## Data on crystals of the ReO3 type: lattice parameter a and density

The following data cover 7 crystals of the ReO3 type. Their lattice parameter a and density were calculated with LDA, using VASP 6.6.1. Calculations with LDA typically underestimate volumes by a small amount, leading to densities that are slightly too high.

| crystal | a (Å) | density (g/cm³) |
|---|---|---|
| Na3Ga | 5.6476 | 1.28 |
| Cu3Sb | 4.7974 | 4.70 |
| NaCa3 | 6.1072 | 1.04 |
| ScF3 | 3.9803 | 2.68 |
| In3As | 5.5555 | 4.06 |
| TaO3 | 3.9001 | 6.41 |
| ZrO3 | 4.0925 | 3.37 |

Crystals with a higher density tend to have a smaller lattice parameter a. One departure from the tendency involves Cu3Sb and ScF3. Although Cu3Sb has the higher density of the two, at 4.70 g/cm³ against 2.68 g/cm³, its lattice parameter a of 4.7974 Å is larger than the 3.9803 Å of ScF3. The values of lattice parameter a span the interval between TaO3, with 3.9001 Å, and NaCa3, with 6.1072 Å.